## Results for crystals of three elements: net spin moment per atom and formation energy

We calculate net spin moment per atom and formation energy for 9 crystals of three elements with PBEsol, running SIESTA, and list the results below. Mean atomic mass needs no calculation. The formula fixes it.

| crystal | net moment per atom (μB) | mean atomic mass (u) | formation energy (eV/atom) |
|---|---|---|---|
| Ni2NF (R3m) | 0.1 | 37.60 | -0.42 |
| Co3RuSi4 (R3) | 0.1 | 48.78 | -0.69 |
| Mn2Fe3Co3 (R-3m) | 2.1 | 56.78 | 0.04 |
| MnCdS2 (R3m) | 1.2 | 57.87 | -0.56 |
| MnFe3Ni12 (P4/mmm) | 1.2 | 57.92 | -0.09 |
| TaCrN2 (P-6m2) | 0.2 | 65.24 | -1.08 |
| Mn2Ni9Pt (P4/mmm) | 0.9 | 69.43 | -0.06 |
| Co3Ag3Sn2 (Pmm2) | 0.5 | 92.23 | 0.28 |
| Ni2Ag7Sn3 (P3m1) | 0.0 | 102.38 | 0.19 |

Among these crystals, Mn2Fe3Co3 shows the largest net spin moment per atom (2.1 μB), while Ni2Ag7Sn3 shows the smallest (0.0 μB). In this table the net spin moment per atom and the mean atomic mass show no clear relation.